**Calculated values of density and lattice parameter a across crystals of the NiAs type that contain arsenic**

For 6 crystals of the NiAs type that contain arsenic, we calculated the density and lattice parameter a with SevenNet-l3i5, using SevenNet, and the results are collected in the table below. No calculation is needed for the mean atomic mass, which follows from the formula of each crystal.

\begin{tabular}{lrrr}
\hline
crystal & density (g/cm³) & mean atomic mass (u) & a (Å) \\
\hline
MoAs & 8.7 & 85 & 3.336 \\
TaAs & 12.1 & 128 & 3.399 \\
CoAs & 8.0 & 67 & 3.559 \\
CrAs & 6.5 & 63 & 3.641 \\
NiAs & 7.7 & 67 & 3.642 \\
GaAs & 6.0 & 72 & 3.782 \\
\hline
\end{tabular}

As a rule, though not without exceptions, a larger lattice parameter a goes along with a lower density in this set. An exception is TaAs: its lattice parameter a is larger than that of MoAs (3.399 Å against 3.336 Å), yet its density is higher (12.1 g/cm³ against 8.7 g/cm³).